## Band gap and effective electron mass of crystals of two elements

For 13 crystals of two elements I calculated band gap and effective electron mass with TPSS. The runs were done in Quantum ESPRESSO, and the results are in the table. The input structures are r2SCAN-relaxed. Unlike the other columns, mean atomic mass follows from the formula and was not calculated.

| crystal | structure | band gap (eV) | mean atomic mass (u) | electron mass (mₑ) |
|---|---|---|---|---|
| SiO2 | P6_222 | 6.211 | 20 | 0.538 |
| LiBr | rock salt | 5.203 | 43 | 0.341 |
| HfO2 | fluorite | 3.935 | 70 | 0.829 |
| MgO | wurtzite | 3.705 | 20 | 0.351 |
| TiO2 | P6_222 | 3.657 | 27 | 1.187 |
| LaBr3 | P6_3/m | 3.535 | 95 | 2.410 |
| CaO2 | I4/mmm | 3.236 | 24 | 1.318 |
| BaO | rock salt | 2.148 | 77 | 0.501 |
| CsS | P-62m | 1.909 | 82 | 0.620 |
| KS | P-62m | 1.772 | 36 | 0.516 |
| K2S3 | Cmc2_1 | 1.538 | 35 | 0.593 |
| WO3 | Cmcm | 1.488 | 58 | 0.371 |
| ZnO | wurtzite | 0.917 | 41 | 0.158 |

I see no consistent connection between effective electron mass and band gap in these data. The largest effective electron mass in the table belongs to LaBr3 (2.410 mₑ), the smallest to ZnO (0.158 mₑ).